We used CP2K 2026.2 with LDA to calculate the maximum shift of a host atom and defect formation energy of 9 point defects in crystals that contain lead. The table shows what came out.

```
crystal      crystal structure                                                                    defect  max. shift of a host atom (Å)  defect formation energy (eV)
LaPb3                   P4/mmm  La interstitial, +1% biaxial strain in the (001) plane, cell of 33 atoms                           0.64                          0.68
CdPbTeSe                   R3m      Te vacancy, +3% biaxial strain in the (0001) plane, cell of 27 atoms                           0.56                          1.89
CdPb3Te2Se2               R-3m                        Se-on-Pb antisite (next to 6 Se), cell of 32 atoms                           0.35                          1.98
CaTi2PbO6                 P4mm                                       Pb-on-Ca antisite, cell of 40 atoms                           0.16                          4.36
PbSnS2                    Amm2                          Sn-on-S antisite (1-fold site), cell of 24 atoms                           0.15                          3.07
Pb2TeSe                   C2/m                         Pb-on-Te antisite (site 2 of 2), cell of 24 atoms                           0.09                          1.86
Pb6SeS5                  P-3m1                          Se-on-S antisite (site 2 of 3), cell of 36 atoms                           0.08                          0.23
Pb6Te2Se3S                P3m1                          S-on-Se antisite (site 1 of 3), cell of 48 atoms                           0.08                         −0.13
PbS                  rock salt                                               S vacancy, cell of 53 atoms                           0.07                          2.33
```

We looked for a link between the maximum shift of a host atom and the defect formation energy, but in this table there is no clear one. Of all the crystals in the table, the La interstitial in LaPb3 has the largest maximum shift of a host atom (0.64 Å) and the S vacancy in PbS the smallest (0.07 Å). On average, the maximum shift of a host atom is 0.10 Å for the 4 crystals that contain sulfur and 0.36 Å for the rest. All defects here are neutral. Their energies are given for atoms exchanged with the pure elements.